A table of elastic constant C13, mean nearest-neighbour distance, shear modulus and elastic constant C12 for crystals that contain lead

The elastic constant C13, mean nearest-neighbour distance, shear modulus and elastic constant C12 in this table came from PBEsol calculations run in VASP 6.6.1, one for each of the 6 crystals that contain lead.

```
crystal	structure	C13 (GPa)	mean nearest-neighbour distance (Å)	shear modulus (GPa)	C12 (GPa)
TiSnPb2O6	P4mm	84.57	2.0492	54	83.2
Ag2PbS2	P-3m1	55.52	2.6721	22	58.4
MgPb3S4	R-3m	49.27	2.8358	32	41.6
SnPbSe2	R-3m	42.59	2.9968	32	26.4
Pb3Te2Se	P-6m2	36.21	3.1561	21	34.1
GeSn2Pb	P-4m2	33.34	2.7401	19	23.1
```

Of all the crystals, Pb3Te2Se had the largest mean nearest-neighbour distance, 3.1561 Å, and TiSnPb2O6 had the smallest mean nearest-neighbour distance, 2.0492 Å. When we lined up elastic constant C13 against mean nearest-neighbour distance, the crystals with a higher elastic constant C13 mostly had a smaller mean nearest-neighbour distance, though not in every case. Take SnPbSe2 and GeSn2Pb. SnPbSe2 had a higher elastic constant C13 (42.59 GPa vs. 33.34 GPa) but a larger mean nearest-neighbour distance (2.9968 Å vs. 2.7401 Å), which went against the trend.